## Calculated maximum shift of a host atom, density of states near the Fermi level and defect formation energy of point defects in crystals that contain germanium

GPAW was used with PBE to calculate the maximum shift of a host atom, density of states near the Fermi level and defect formation energy of 7 point defects in crystals that contain germanium. The table gives the results.

<table>
<tr><th>crystal</th><th>crystal structure</th><th>defect</th><th>max. shift of a host atom (Å)</th><th>DOS within 0.4 eV of the Fermi level (states/eV per atom)</th><th>defect formation energy (eV)</th></tr>
<tr><td>Si4Ge3C</td><td>P-43m</td><td>Si-on-C antisite, cell of 32 atoms</td><td>0.36</td><td>0.1</td><td>-1.7</td></tr>
<tr><td>Si2GeSn</td><td>P3m1</td><td>Ge-on-Si antisite (next to 1 Ge and 3 Si), cell of 36 atoms</td><td>0.05</td><td>0.1</td><td>-0.1</td></tr>
<tr><td>Ge</td><td>R-3</td><td>H interstitial, +1% biaxial strain in the (0001) plane, cell of 33 atoms</td><td>0.47</td><td>0.2</td><td>0.5</td></tr>
<tr><td>AlGeAsSe</td><td>P4/mmm</td><td>As-on-Se antisite, cell of 32 atoms</td><td>0.07</td><td>0.2</td><td>0.6</td></tr>
<tr><td>Si3Ge4Sn</td><td>P3m1</td><td>Si vacancy (next to 4 Si), cell of 31 atoms</td><td>1.97</td><td>0.2</td><td>2.3</td></tr>
<tr><td>Si4GeC3</td><td>P-43m</td><td>Si interstitial, cell of 33 atoms</td><td>1.56</td><td>0.1</td><td>2.4</td></tr>
<tr><td>Y10Si3Ge3</td><td>P-62m</td><td>Y interstitial, cell of 33 atoms</td><td>1.01</td><td>0.8</td><td>3.2</td></tr>
</table>

Crystals with a higher defect formation energy mostly have a larger maximum shift of a host atom as well. Check the Y interstitial in Y10Si3Ge3 and the Si vacancy in Si3Ge4Sn for yourself. The Y interstitial in Y10Si3Ge3 has the higher defect formation energy (3.2 eV, against 2.3 eV for the Si vacancy in Si3Ge4Sn), yet its maximum shift of a host atom (1.01 Å) is smaller than that of the Si vacancy in Si3Ge4Sn (1.97 Å). In maximum shift of a host atom, the Si vacancy in Si3Ge4Sn leads the table with 1.97 Å. The Ge-on-Si antisite in Si2GeSn comes last with 0.05 Å.